# Computed minimum direct gap and formation energy for crystals of space group Pm

Below are 11 crystals of space group Pm with their minimum direct gap and formation energy, each calculated with PBE+D3(BJ) using GPAW 26.7.0.

| crystal | minimum direct gap (eV) | formation energy (eV/atom) |
|---|---|---|
| Sc3SbTe3Se3 | 0.89 | -1.0908 |
| Mo4SeS7 | 1.30 | -0.9755 |
| W2Mo2Se3S5 | 1.25 | -0.8524 |
| Mo4TeSe6S | 1.00 | -0.6661 |
| Al8Te2Se5S | 0.99 | -0.5682 |
| Ga8Te2Se5S | 0.59 | -0.5013 |
| In8Te2Se3S3 | 0.45 | -0.4637 |
| In8Te2Se5S | 0.28 | -0.4324 |
| Sn2Se3S | 0.73 | -0.4140 |
| InBi2SbTe4S2 | 0.53 | -0.3050 |
| Sb3AsTe4Se2 | 0.20 | -0.1157 |

The minimum direct gap ranges from 0.20 eV for Sb3AsTe4Se2 to 1.30 eV for Mo4SeS7. A higher formation energy generally goes along with a smaller minimum direct gap in this table, although the trend is not strict. Against the trend, the minimum direct gap of W2Mo2Se3S5 is larger than that of Sc3SbTe3Se3, 1.25 eV against 0.89 eV, although its formation energy is higher, -0.8524 eV/atom against -1.0908 eV/atom. A further exception involves Sn2Se3S and In8Te2Se3S3: Sn2Se3S has the higher formation energy (-0.4140 eV/atom against -0.4637 eV/atom), yet its minimum direct gap of 0.73 eV is larger than the 0.45 eV of In8Te2Se3S3. Averaged over the 3 crystals that contain molybdenum, the minimum direct gap is 1.18 eV. The remaining crystals average 0.58 eV.